For 8 crystals of space group Fm-3m, the effective hole mass, reflectance at 589 nm and lattice parameter a were obtained from r2SCAN calculations in VASP 6.6.1 and are collected in the following table. The values of the mean atomic mass follow from the formula of each crystal and are not computed quantities.

<table>
<tr><th>crystal</th><th>hole mass (mₑ)</th><th>reflectance at 589 nm (%)</th><th>mean atomic mass (u)</th><th>a (Å)</th></tr>
<tr><td>TiSnBr6</td><td>0.301</td><td>34.5</td><td>81</td><td>10.859</td></tr>
<tr><td>TiSnCl6</td><td>0.333</td><td>20.5</td><td>47</td><td>10.271</td></tr>
<tr><td>LaTaSn2O6</td><td>0.472</td><td>25.1</td><td>65</td><td>8.603</td></tr>
<tr><td>TiSnF6</td><td>0.661</td><td>7.0</td><td>35</td><td>8.525</td></tr>
<tr><td>Ba2TaAsO6</td><td>0.320</td><td>19.1</td><td>63</td><td>8.296</td></tr>
<tr><td>TaInSn2O6</td><td>0.472</td><td>23.2</td><td>63</td><td>8.187</td></tr>
<tr><td>ScTaSn2O6</td><td>0.411</td><td>24.1</td><td>56</td><td>8.116</td></tr>
<tr><td>TaAlSn2O6</td><td>0.390</td><td>23.8</td><td>54</td><td>7.808</td></tr>
</table>

Among the crystals considered, TiSnBr6 has the highest reflectance at 589 nm, at 34.5 %, while the lowest reflectance at 589 nm, 7.0 %, is obtained for TiSnF6. Crystals with a higher mean atomic mass tend to have a higher reflectance at 589 nm as well.

This tendency does not hold for Ba2TaAsO6 and TaAlSn2O6. Although Ba2TaAsO6 has the higher mean atomic mass of the two (63 u against 54 u), its reflectance at 589 nm, 19.1 %, is lower than that of TaAlSn2O6, 23.8 %. Down the group, the reflectance at 589 nm increases monotonically: TiSnF6 7.0 %, TiSnCl6 20.5 %, TiSnBr6 34.5 %.